The rows hold 10 crystals of space group R-3 that contain oxygen. Their minimum direct gaps are calculated values, obtained with SCAN in VASP. PBEsol was used for the relaxation that preceded these calculations. The mean atomic mass is not a calculated result. It follows from the formula.

```
crystal	mean atomic mass (u)	minimum direct gap (eV)
CaMgC2O6	18.4	6.1
MgTiB2O6	19.0	3.4
AlCoO3	26.8	2.6
MnCoO3	32.4	1.1
TiHgB2O6	36.6	2.9
ZrMnO3	38.8	2.8
TaNbAg2O6	58.6	1.8
Ba2LaTaO6	69.1	4.3
Ba2BiSbO6	70.1	3.1
Ba2TaBiO6	76.1	2.8
```

The minimum direct gap does not follow the mean atomic mass in any clear way. No crystal in the table exceeds CaMgC2O6 in minimum direct gap, at 6.1 eV. None falls below MnCoO3, at 1.1 eV.